### Computed mean nearest-neighbour distance and formation energy across crystals of space group P3m1 that contain platinum

For 20 crystals of space group P3m1 that contain platinum, we calculated the mean nearest-neighbour distance and formation energy with r2SCAN as implemented in VASP.

| crystal | mean nearest-neighbour distance (Å) | formation energy (eV/atom) |
|---|---|---|
| PdPtBiI | 2.835 | -0.15 |
| PdPtSbI | 2.785 | -0.20 |
| InHgPt | 2.766 | -0.28 |
| Ti2AlPt | 2.699 | -0.48 |
| CoPtMo2 | 2.658 | 0.13 |
| Pd3Pt2Ge2Sn3 | 2.608 | -0.18 |
| NiPt2Rh | 2.601 | 0.01 |
| PdPtPI | 2.595 | -0.11 |
| CoNiPt2 | 2.522 | -0.03 |
| V3Pd3Pt2Ge2 | 2.506 | -0.11 |
| Al4Pt2Ru2Mo | 2.491 | -0.34 |
| Al3CuPt | 2.476 | -0.67 |
| Al3NiPt | 2.469 | -0.86 |
| Pd3Pt2Si3Ge2 | 2.460 | -0.19 |
| Pt7Si2Ge2 | 2.452 | -0.37 |
| PtSnPb4C4 | 2.314 | 1.07 |
| CoNi2Pt3Si3 | 2.309 | -0.33 |
| CoNiPtSi6 | 2.308 | -0.41 |
| Hf4PtSnC4 | 2.194 | -0.35 |
| Ta4PtSnC4 | 2.145 | 0.00 |

The mean nearest-neighbour distance does not follow the formation energy in any clear way here. Separating the 3 crystals that contain carbon from the rest gives mean formation energy values of 0.24 eV/atom and -0.27 eV/atom, respectively.